Crystals of space group Pm-3m that contain silver compared by lattice parameter a and density

This table covers 8 crystals of space group Pm-3m that contain silver. For each, it gives the lattice parameter a and density, calculated with PBEsol in GPAW.

| crystal | a (Å) | density (g/cm³) |
|---|---|---|
| MgAg3C | 4.2853 | 7.6 |
| Na3AgBr4 | 5.8362 | 4.1 |
| Ag3SbTe4 | 5.8615 | 7.9 |
| CsAg3Cl4 | 5.8995 | 4.8 |
| NbCo2Ag | 6.0073 | 9.8 |
| Li4Zn3GaAg8 | 6.2176 | 8.0 |
| Li4ZnGa3Ag8 | 6.2314 | 8.0 |
| Cs3AgCl4 | 6.6187 | 3.7 |

- Cs3AgCl4 has the largest lattice parameter a, 6.6187 Å. MgAg3C has the smallest lattice parameter a, 4.2853 Å.
- The density does not follow the lattice parameter a in any clear way here.
- Ag3SbTe4 and CsAg3Cl4 nearly match in lattice parameter a: 5.8615 Å against 5.8995 Å. In density they do not: 7.9 g/cm³ against 4.8 g/cm³.